**Calculated minimum optical phonon frequency and elastic constant C12 for crystals that contain hafnium**

Calculations with SevenNet-l3i5 in SevenNet 0.13.0 gave the minimum optical phonon frequency and elastic constant C12 for 6 crystals that contain hafnium, which are tabulated below.

| crystal | min. optical phonon at Γ (cm⁻¹) | C12 (GPa) |
|---|---|---|
| HfTiVN3 (P3m1) | 126.13 | 209.60 |
| HfTi3TaN5 (R3m) | 64.72 | 186.74 |
| HfCo3 (Cu3Au type) | 80.12 | 161.54 |
| HfGeN2 (R-3m) | −168.57 | 157.22 |
| Y2Hf2InN5 (R-3m) | −41.35 | 112.46 |
| SrHfCu10 (P6/mmm) | 44.07 | 87.19 |

The highest minimum optical phonon frequency in the table was found for HfTiVN3, at 126.13 cm⁻¹, and the lowest for HfGeN2, at −168.57 cm⁻¹. The minimum optical phonon frequency tended to rise with the elastic constant C12. The tendency did not hold for HfGeN2 compared with SrHfCu10: with a higher elastic constant C12 (157.22 GPa against 87.19 GPa), HfGeN2 had a lower minimum optical phonon frequency, −168.57 cm⁻¹ against 44.07 cm⁻¹. Where a negative frequency appeared in the table, it represented an imaginary mode, and the corresponding structure was therefore taken as not stable in this form. These results did not indicate whether all listed crystals are accessible in practice, and some of them have been described only on paper.